**Comparing point defects in crystals that contain carbon by outward shift of the neighbours and defect formation energy**

This page gives calculated outward shift of the neighbours and defect formation energy for 16 point defects in crystals that contain carbon. The calculations were done in SevenNet at the SevenNet-l3i5 level.

```
crystal    crystal structure                                              defect  mean outward shift of neighbours (Å)  defect formation energy (eV)
In4CN3                 Pm-3m                         C vacancy, cell of 31 atoms                                  0.13                        -3.158
TaNb2SiC4               P3m1                 Ta-on-Si antisite, cell of 32 atoms                                  0.12                        -0.756
LuYB4C4                 P4/m                  Y-on-Lu antisite, cell of 40 atoms                                  0.02                        -0.089
Ge5C                   I-4m2          Ge vacancy (site 1 of 3), cell of 29 atoms                                 -0.43                         0.088
ZrTi2C3                P-3m1          C vacancy (next to 6 Ti), cell of 23 atoms                                  0.12                         0.167
B4C                     R-3m           C vacancy (2-fold site), cell of 59 atoms                                  0.27                         0.886
Ti3CN2                I4/mmm                         C vacancy, cell of 29 atoms                                  0.10                         0.995
WMo4C5                  Amm2           C vacancy (site 1 of 3), cell of 29 atoms                                  0.02                         1.615
HfC                 P6_3/mmc                         C vacancy, cell of 31 atoms                                  0.06                         1.942
Hf3GaC                  Cmcm                 Hf-on-Ga antisite, cell of 30 atoms                                  0.09                         2.225
SiC              zinc blende                  Si-on-C antisite, cell of 54 atoms                                  0.35                         2.340
Si4SnC5                   Cm           C vacancy (site 1 of 5), cell of 29 atoms                                  0.02                         3.039
Nb4CN3                    Cm  Nb vacancy (next to 1 C and 5 N), cell of 23 atoms                                  0.14                         3.506
Hf2TaNbC4               C2/m          Hf vacancy (site 1 of 3), cell of 31 atoms                                  0.06                         6.323
TiTaNbC3                P3m1                        Ti vacancy, cell of 23 atoms                                  0.08                         6.349
Hf4C3N                 Pm-3m  Hf vacancy (next to 4 C and 2 N), cell of 31 atoms                                  0.10                         6.979
```

In terms of defect formation energy, the C vacancy in In4CN3 sits at the low end with -3.158 eV and the Hf vacancy in Hf4C3N at the high end with 6.979 eV. For these crystals, knowing the defect formation energy tells you little about the outward shift of the neighbours. The mean defect formation energy is 4.367 eV for the 4 crystals that contain hafnium and 1.248 eV for all other crystals in the table.

All defects here are neutral. Their energies assume that atoms are exchanged with the pure elements.